The table below lists 14 indium vacancies with their outward shift of the neighbours, maximum shift of a host atom and defect formation energy. All values were calculated with MACE-MPA-0 in MACE.

| crystal | crystal structure | defect | mean outward shift of neighbours (Å) | max. shift of a host atom (Å) | defect formation energy (eV) |
|---|---|---|---|---|---|
| In2CS | P3m1 | In vacancy (4-fold site), cell of 35 atoms | 0.440 | 0.440 | 1.33 |
| Y3InN4 | Cmmm | In vacancy, cell of 31 atoms | 0.162 | 0.165 | 3.00 |
| GaInCdO4 | Imma | In vacancy, cell of 27 atoms | 0.128 | 0.172 | 8.16 |
| AlInCu2O4 | C2/m | In vacancy, −0.5% biaxial strain in the (001) plane, cell of 31 atoms | 0.127 | 0.284 | 3.10 |
| In2Pt | antifluorite | In vacancy, cell of 23 atoms | 0.091 | 0.128 | 1.81 |
| In3AsPN | Imm2 | In vacancy (next to 2 N and 2 P), cell of 29 atoms | 0.089 | 0.472 | 2.47 |
| AlGa2In3N6 | P3m1 | In vacancy (site 1 of 3), cell of 35 atoms | 0.080 | 0.433 | 5.04 |
| Nb2InC | P6_3/mmc | In vacancy, cell of 31 atoms | 0.004 | 0.024 | 1.84 |
| Li2LuIn | Heusler | In vacancy, cell of 31 atoms | -0.062 | 0.139 | 3.12 |
| In4SbP3 | P3m1 | In vacancy (site 3 of 4), cell of 31 atoms | -0.157 | 0.159 | 2.91 |
| In4As3P | R3m | In vacancy (site 3 of 4), cell of 31 atoms | -0.194 | 0.361 | 2.65 |
| In3As2P | Imm2 | In vacancy (next to 3 As and 1 P), cell of 29 atoms | -0.261 | 0.313 | 2.26 |
| In3SbP2 | I-4m2 | In vacancy (next to 2 P and 2 Sb), cell of 29 atoms | -0.268 | 0.495 | 1.39 |
| AlGa2In3As6 | P3m1 | In vacancy (site 3 of 3), cell of 35 atoms | -0.398 | 0.466 | 2.41 |

The defect formation energy is highest for the In vacancy in GaInCdO4 (8.16 eV) and lowest for the In vacancy in In2CS (1.33 eV). Knowing the maximum shift of a host atom of a crystal here does not tell you much about its defect formation energy. Averaged over the 3 crystals that contain gallium, the defect formation energy is 5.20 eV. For the remaining crystals the mean is 2.35 eV. All defects here are neutral. Their energies refer to atoms exchanged with the pure elements.